The following table contains the volume per atom and density of 21 crystals that contain lanthanum. All values are calculated, using r2SCAN in the unnamed code.

| crystal | volume per atom (Å³) | density (g/cm³) |
|---|---|---|
| LaYNb2O8 (C2) | 13.1 | 5.712 |
| La3TeS2 (I4/mmm) | 28.6 | 5.885 |
| LaGa3Pt (I4mm) | 20.1 | 8.996 |
| LiLaGa5In (P4/mmm) | 20.2 | 6.250 |
| LaSiO (R-3m) | 20.2 | 5.006 |
| La2Al3Pb (Pmm2) | 26.7 | 5.865 |
| La2LuScO6 (P3m1) | 14.2 | 6.926 |
| La2Ga5In5Pt (I-4m2) | 23.6 | 7.563 |
| LiLaIn6 (P4/mmm) | 25.0 | 6.936 |
| La7Co3 (P6_3mc) | 27.2 | 7.006 |
| Cs2LiLaF6 (Fm-3m) | 18.1 | 4.827 |
| CsLaZrHfO6 (Cm) | 14.5 | 7.292 |
| LaNi2SiBi (I4mm) | 19.3 | 8.501 |
| La2AgAuSb4 (P-4m2) | 26.6 | 8.338 |
| La3Ti2AlO9 (P4/mmm) | 11.8 | 6.434 |
| La4BiSb3 (Pm-3m) | 35.7 | 6.566 |
| ThLaIr6B4 (P6/mmm) | 13.9 | 15.565 |
| La2YO2 (I4/mmm) | 29.5 | 4.494 |
| LaLuO3 (P-6m2) | 20.0 | 6.014 |
| LaIr3Ge2 (P6/mmm) | 17.7 | 13.460 |
| LaMgAg2 (Heusler) | 23.7 | 6.646 |

Of the crystals in the table, ThLaIr6B4 has the highest density (15.565 g/cm³) and La2YO2 the lowest (4.494 g/cm³). Within this set, the volume per atom shows no evident dependence on the density.

Density is the ratio of the mean atomic mass to the volume per atom. When these are given in u and Å³, the ratio times 1.6605 is the density in g/cm³. Although the density is almost identical for La4BiSb3 and LaMgAg2, at 6.566 g/cm³ and 6.646 g/cm³, their volume per atom differs markedly: 35.7 Å³ against 23.7 Å³.